The table below lists the band gaps of 10 crystals that contain selenium, calculated with LDA in FLEUR. The calculations start from structures that had been relaxed beforehand with PBEsol. The column for mean atomic mass needs no calculation, since it follows from the chemical formula.

```
crystal     structure  mean atomic mass (u)  band gap (eV)
Sn2SeS         P4/mmm                 87.11           0.00
As3Se2S         P-3m1                 69.13           0.00
CuSe         P6_3/mmc                 71.26           0.00
CoSe2            Pnnm                 72.29           0.00
Pd7Se2         P2_1/c                100.32           0.00
Mg2HgTe2Se       P3m1                 97.23           0.28
Ca4As2Se        P-6m2                 55.59           1.03
Zn3CdSeS3         R3m                 60.46           1.30
Mg4Te2SeS       P-42m                 57.93           1.62
K2Li2SeS         Imma                 33.85           2.67
```

The band gap and the mean atomic mass tend to move in opposite directions: a larger band gap usually comes with a lower mean atomic mass. Mg2HgTe2Se goes against this trend. Its band gap is larger than that of As3Se2S, 0.28 eV against 0.00 eV. Yet its mean atomic mass is higher, 97.23 u against 69.13 u. It is common for LDA to give band gaps that are smaller than measured ones. Whether each of these crystals can actually be made is not decided by such calculations, and some exist only on paper.